The table listed the net spin moment per atom and density of states near the Fermi level of 14 films with (100) faces, calculated with r2SCAN in VASP 6.6.1. The geometries used here came from an earlier relaxation with PBEsol.

| crystal | crystal structure | film | net moment per atom (μB) | DOS within 0.2 eV of the Fermi level (states/eV per atom) |
|---|---|---|---|---|
| VO2(100) | – | 11 Å, O at the surface | 0.33 | 0.3 |
| Mn2Sb(100) | P4/nmm | 3.9 Å | 2.64 | 0.5 |
| CoCu(100) | C2/m | 12.1 Å | 0.89 | 0.6 |
| Ti2GaIn4(100) | – | 10 Å, Ga at the surface | 0.34 | 0.6 |
| VRh2Sn(100) | I4/mmm | 8.0 Å | 0.42 | 0.7 |
| MnFeCo(100) | I4mm | 5.6 Å | 2.76 | 0.7 |
| FeNi(100) | P4/nmm | 3.7 Å | 1.92 | 0.8 |
| FeNi3(100) | Pmmn | 8.0 Å | 1.27 | 0.8 |
| MnFe6(100) | C2/m | 8.7 Å | 2.43 | 0.8 |
| FeCoPt(100) | Imm2 | 3.9 Å | 1.89 | 1.0 |
| VPd3(100) | I4/mmm | 3.8 Å | 0.59 | 1.0 |
| FeNi3Pt(100) | – | 7 Å, Pt at the surface | 1.12 | 1.0 |
| FeNi4(100) | – | 7 Å, Ni at the surface | 1.16 | 1.1 |
| CoNi6(100) | C2/m | 5.0 Å | 0.92 | 1.2 |

No clear relation between the density of states near the Fermi level and the net spin moment per atom appeared in this table. MnFeCo(100) showed the largest net spin moment per atom in the table (2.76 μB), while the smallest net spin moment per atom, 0.33 μB, was found for VO2(100).